Below are the mean nearest-neighbour distance, degree of spin polarisation near the Fermi level and formation energy of 12 crystals of space group I4/mmm. These were computed, not measured. We used PBEsol as run in VASP 6.6.1.

| crystal | mean nearest-neighbour distance (Å) | degree of spin polarisation (%) | formation energy (eV/atom) |
|---|---|---|---|
| Sr2VO4 | 2.09 | 82 | -2.8921 |
| Pr2NiO4 | 2.13 | 95 | -2.8036 |
| La2FeO4 | 2.13 | 42 | -2.7778 |
| Nd2FeO4 | 2.13 | 69 | -2.7401 |
| Ba2CuWO6 | 2.13 | 19 | -2.3549 |
| Hf2VN3 | 2.14 | 27 | -1.6879 |
| Sr2MnS4 | 2.48 | 38 | -1.3792 |
| ThMn2Si2 | 2.50 | 15 | -0.6517 |
| Ti2Cu3 | 2.57 | 5 | -0.0803 |
| Fe4CoNi3 | 2.47 | 31 | -0.0206 |
| Co2Ir2Ru | 2.54 | 18 | 0.0296 |
| CoPb2N2 | 2.01 | 37 | 0.6132 |

A higher degree of spin polarisation near the Fermi level generally went with a smaller mean nearest-neighbour distance. This was a tendency, not a strict rule. The tendency failed for Sr2MnS4 and Ba2CuWO6. Sr2MnS4 had a higher degree of spin polarisation near the Fermi level (38 % against 19 %). But its mean nearest-neighbour distance of 2.48 Å was larger than the 2.13 Å of Ba2CuWO6. Of all the crystals, Pr2NiO4 reached the highest degree of spin polarisation near the Fermi level: 95 %. Ti2Cu3 had the lowest degree of spin polarisation near the Fermi level: 5 %. Among the crystals that contain oxygen, 5 in all, the degree of spin polarisation near the Fermi level averaged 61 %. The remaining crystals averaged 24 %.